For 7 crystals that contain phosphorus, the volume per atom, density and formation energy were calculated with MACE-MPA-0 in MACE and are given below.

| crystal | volume per atom (Å³) | density (g/cm³) | formation energy (eV/atom) |
|---|---|---|---|
| TaNbAs3P (Cm) | 17.7 | 8.30 | -0.5315 |
| MoP2 (Cmc2_1) | 14.3 | 6.09 | -0.5358 |
| Ga3Sb2P (C222) | 26.4 | 5.06 | -0.2197 |
| Al2Ga2PN3 (Pmm2) | 13.1 | 4.21 | -0.7081 |
| Al3As2P (P3m1) | 22.4 | 3.23 | -0.5240 |
| Al2AsP (Cm) | 21.9 | 3.02 | -0.5583 |
| Al3P2N (Pm) | 16.6 | 2.61 | -0.7378 |

Of all entries, the formation energy is highest for Ga3Sb2P, at -0.2197 eV/atom, and lowest for Al3P2N, at -0.7378 eV/atom. Where the formation energy is higher, the volume per atom is usually larger too. The trend does not hold for TaNbAs3P compared with Al2AsP. With a formation energy of -0.5315 eV/atom against -0.5583 eV/atom, TaNbAs3P still has the smaller volume per atom, 17.7 Å³ against 21.9 Å³. Averaged over the 4 crystals that contain aluminium, the formation energy is -0.6321 eV/atom, against -0.4290 eV/atom for the rest.